For this table I ran the unnamed code with r2SCAN on 13 point defects in crystals that contain gold and took their defect formation energy, outward shift of the neighbours, density of states near the Fermi level and maximum shift of a host atom from the output.

```
crystal      crystal structure                                                                        defect  defect formation energy (eV)  mean outward shift of neighbours (Å)  DOS within 0.4 eV of the Fermi level (states/eV per atom)  max. shift of a host atom (Å)
Ca2AgAuSb4               P-4m2                             Ca-on-Sb antisite (site 1 of 3), cell of 32 atoms                        −0.777                                −0.355                                                      0.452                          0.463
CaAu2Ge2                I4/mmm                                           Ca-on-Au antisite, cell of 25 atoms                        −0.442                                 0.232                                                      0.284                          0.234
Sc3AuRu2                P4/mmm                                           Au-on-Ru antisite, cell of 24 atoms                        −0.250                                 0.060                                                      0.431                          0.065
Au3Pt5                  I4/mmm                   Pt-on-Au antisite (next to 4 Au and 8 Pt), cell of 32 atoms                        −0.105                                −0.017                                                      0.873                          0.032
Cu2AuPd6Sn3               Pmmm                                                  Cu vacancy, cell of 23 atoms                         0.347                                −0.014                                                      0.383                          0.100
Ni4CuAuSn2                R-3m       Au-on-Ni antisite (next to 1 Au, 3 Cu, 6 Ni and 4 Sn), cell of 32 atoms                         0.744                                 0.045                                                      0.466                          0.177
Ag3Au                   I4/mmm                                    Ag vacancy (site 1 of 2), cell of 31 atoms                         0.803                                −0.041                                                      0.257                          0.056
CuAuSn2                   P3m1                                    Sn vacancy (site 2 of 6), cell of 35 atoms                         1.015                                −0.039                                                      0.345                          0.058
Cu5AuSn2                  Amm2                             Sn-on-Cu antisite (site 3 of 3), cell of 32 atoms                         1.409                                 0.100                                                      0.253                          0.464
NaAu2                 I4_1/amd  Au-on-Na antisite, −0.5% biaxial strain in the (001) plane, cell of 24 atoms                         1.839                                −0.029                                                      0.249                          0.113
Y3Au4                      R-3                                    Au vacancy (site 3 of 3), cell of 27 atoms                         1.898                                −0.024                                                      0.616                          0.305
Zr2Al3Au                  R-3m                                                  Au vacancy, cell of 47 atoms                         3.043                                −0.084                                                      0.724                          0.102
LaCuAuGe2                I-4m2                                           Au-on-La antisite, cell of 25 atoms                         4.701                                 0.000                                                      0.312                          0.338
```

Maximum shift of a host atom and outward shift of the neighbours don't seem to be connected here in any obvious way. I get the largest maximum shift of a host atom for the Sn-on-Cu antisite in Cu5AuSn2 (0.464 Å) and the smallest maximum shift of a host atom for the Pt-on-Au antisite in Au3Pt5 (0.032 Å). The defect energies assume neutral defects and atoms exchanged with the pure elements.